### Defect formation energy and gap between filled and empty levels for point defects in crystals that contain oxygen, as calculated

For 10 point defects in crystals that contain oxygen, the table gives the defect formation energy and gap between filled and empty levels. These are calculated values, obtained with PBE in VASP.

| crystal | crystal structure | defect | defect formation energy (eV) | gap between filled and empty levels (eV) |
|---|---|---|---|---|
| LuAl3O6 | Cm | O vacancy (site 3 of 6), cell of 29 atoms | 6.50 | 2.441 |
| MgSiO3 | R32 | O vacancy (next to 2 Mg and 2 Si), cell of 39 atoms | 6.07 | 2.734 |
| Mg2ZnO3 | Immm | O vacancy (site 2 of 2), cell of 29 atoms | 5.47 | 2.107 |
| BaTi2PbO6 | Imm2 | O vacancy (site 3 of 3), cell of 29 atoms | 5.09 | 0.318 |
| Al3InO6 | R3 | O interstitial, cell of 41 atoms | 2.60 | 2.992 |
| ZnCdO2 | Cm | Zn interstitial, +3% biaxial strain in the (10-10) plane, cell of 37 atoms | 0.60 | 0.000 |
| MgZn5O6 | P3m1 | Li interstitial, cell of 37 atoms | -0.04 | 0.000 |
| Zr2HfTiO8 | P-42m | Hf-on-Zr antisite, cell of 24 atoms | -0.27 | 3.341 |
| CuAg7O4 | R-3m | Cu-on-Ag antisite (site 3 of 3), cell of 24 atoms | -0.60 | 0.045 |
| HfSnO4 | Cmmm | Hf-on-Sn antisite, cell of 24 atoms | -5.57 | 2.377 |

The defect formation energy is highest for the O vacancy in LuAl3O6, at 6.50 eV, and lowest for the Hf-on-Sn antisite in HfSnO4, at -5.57 eV. For these crystals, the gap between filled and empty levels does not rise or fall in any regular way with the defect formation energy.